## Calculated bulk modulus, volume per atom, longitudinal speed of sound and Debye temperature of crystals of three elements

Below are 8 crystals of three elements. For each one, VASP 6.6.1 calculations at the PBEsol level give the bulk modulus, volume per atom, longitudinal speed of sound and Debye temperature shown.

| crystal | structure | bulk modulus (GPa) | volume per atom (Å³) | longitudinal speed of sound (km/s) | elastic Debye temperature (K) |
|---|---|---|---|---|---|
| Sn4PbSe5 | I4/mmm | 55.95 | 26.7 | 3.81 | 238.29 |
| Cd2As3P | C2 | 46.58 | 23.9 | 3.69 | 229.72 |
| AlCuSe2 | Pmn2_1 | 67.26 | 21.5 | 4.61 | 279.61 |
| Ga2BAs3 | P3m1 | 82.29 | 19.6 | 5.36 | 385.49 |
| NaAuO | Cmme | 47.50 | 18.5 | 2.82 | 122.33 |
| Li2AgCl3 | Immm | 40.64 | 17.9 | 4.18 | 268.23 |
| NaFeAs | P4/nmm | 51.85 | 17.1 | 4.44 | 337.94 |
| Sc2ZrB6 | R-3m | 217.22 | 9.9 | 10.57 | 1053.10 |

Sort the table by bulk modulus, and the longitudinal speed of sound mostly increases along with it. NaAuO does not fit this tendency: its bulk modulus is higher than that of Li2AgCl3 (47.50 GPa against 40.64 GPa), yet its longitudinal speed of sound is lower, 2.82 km/s against 4.18 km/s. Of all entries, Sc2ZrB6 shows the highest bulk modulus (217.22 GPa) and Li2AgCl3 the lowest (40.64 GPa).